The following table gathers 15 crystals of two elements, together with their volume per atom, density and density of states near the Fermi level as calculated at the LDA level in Quantum ESPRESSO. Unlike the other columns, the mean atomic mass was not calculated but simply follows from the formula of each crystal.

```json
[
  {"crystal": "NbS2", "structure": "R-3m", "volume per atom (Å³)": 18.52, "density (g/cm³)": 4.693, "mean atomic mass (u)": 52, "DOS within 0.2 eV of the Fermi level (states/eV per atom)": 0.5},
  {"crystal": "AlSb", "structure": "rock salt", "volume per atom (Å³)": 22.58, "density (g/cm³)": 5.470, "mean atomic mass (u)": 74, "DOS within 0.2 eV of the Fermi level (states/eV per atom)": 0.6},
  {"crystal": "TiN", "structure": "rock salt", "volume per atom (Å³)": 9.08, "density (g/cm³)": 5.656, "mean atomic mass (u)": 31, "DOS within 0.2 eV of the Fermi level (states/eV per atom)": 0.4},
  {"crystal": "MgCd", "structure": "Pmma", "volume per atom (Å³)": 19.57, "density (g/cm³)": 5.801, "mean atomic mass (u)": 68, "DOS within 0.2 eV of the Fermi level (states/eV per atom)": 0.3},
  {"crystal": "CuSe", "structure": "wurtzite", "volume per atom (Å³)": 18.88, "density (g/cm³)": 6.267, "mean atomic mass (u)": 71, "DOS within 0.2 eV of the Fermi level (states/eV per atom)": 0.7},
  {"crystal": "CoSi", "structure": "Pnma", "volume per atom (Å³)": 10.99, "density (g/cm³)": 6.571, "mean atomic mass (u)": 44, "DOS within 0.2 eV of the Fermi level (states/eV per atom)": 0.6},
  {"crystal": "CoSi", "structure": "C2/m", "volume per atom (Å³)": 10.32, "density (g/cm³)": 6.998, "mean atomic mass (u)": 44, "DOS within 0.2 eV of the Fermi level (states/eV per atom)": 0.4},
  {"crystal": "MnAs", "structure": "Pnma", "volume per atom (Å³)": 13.22, "density (g/cm³)": 8.157, "mean atomic mass (u)": 65, "DOS within 0.2 eV of the Fermi level (states/eV per atom)": 0.5},
  {"crystal": "NiAs", "structure": "NiAs type", "volume per atom (Å³)": 13.60, "density (g/cm³)": 8.159, "mean atomic mass (u)": 67, "DOS within 0.2 eV of the Fermi level (states/eV per atom)": 0.5},
  {"crystal": "TiRh", "structure": "P4/mmm", "volume per atom (Å³)": 14.08, "density (g/cm³)": 8.890, "mean atomic mass (u)": 75, "DOS within 0.2 eV of the Fermi level (states/eV per atom)": 1.2},
  {"crystal": "Mo2N", "structure": "I4_1/amd", "volume per atom (Å³)": 11.57, "density (g/cm³)": 9.852, "mean atomic mass (u)": 69, "DOS within 0.2 eV of the Fermi level (states/eV per atom)": 0.7},
  {"crystal": "PtTe2", "structure": "CdI2 type", "volume per atom (Å³)": 23.80, "density (g/cm³)": 10.471, "mean atomic mass (u)": 150, "DOS within 0.2 eV of the Fermi level (states/eV per atom)": 0.4},
  {"crystal": "Hf4Ta3", "structure": "Imm2", "volume per atom (Å³)": 19.18, "density (g/cm³)": 15.541, "mean atomic mass (u)": 180, "DOS within 0.2 eV of the Fermi level (states/eV per atom)": 1.3},
  {"crystal": "CuPt", "structure": "P4mm", "volume per atom (Å³)": 12.84, "density (g/cm³)": 16.722, "mean atomic mass (u)": 129, "DOS within 0.2 eV of the Fermi level (states/eV per atom)": 0.8},
  {"crystal": "Re2B", "structure": "I4/mcm", "volume per atom (Å³)": 11.24, "density (g/cm³)": 18.863, "mean atomic mass (u)": 128, "DOS within 0.2 eV of the Fermi level (states/eV per atom)": 0.4}
]
```

There is a general tendency in the table for the density to increase as the mean atomic mass increases. You can see an exception in AlSb and CoSi (C2/m): AlSb has the higher mean atomic mass of the two, 74 u compared with 44 u, and still its density (5.470 g/cm³) is lower than that of CoSi (C2/m) (6.998 g/cm³). For AlSb, the heavier atoms are outweighed by the room they take up, with a volume per atom of 22.58 Å³ against 10.32 Å³ for CoSi (C2/m). Dividing mass by volume per atom then gives AlSb the lower density. Of all the crystals here, Re2B has the highest density (18.863 g/cm³), while NbS2 has the lowest (4.693 g/cm³).

Volumes calculated with LDA are usually slightly smaller than measured, which makes the densities slightly too high.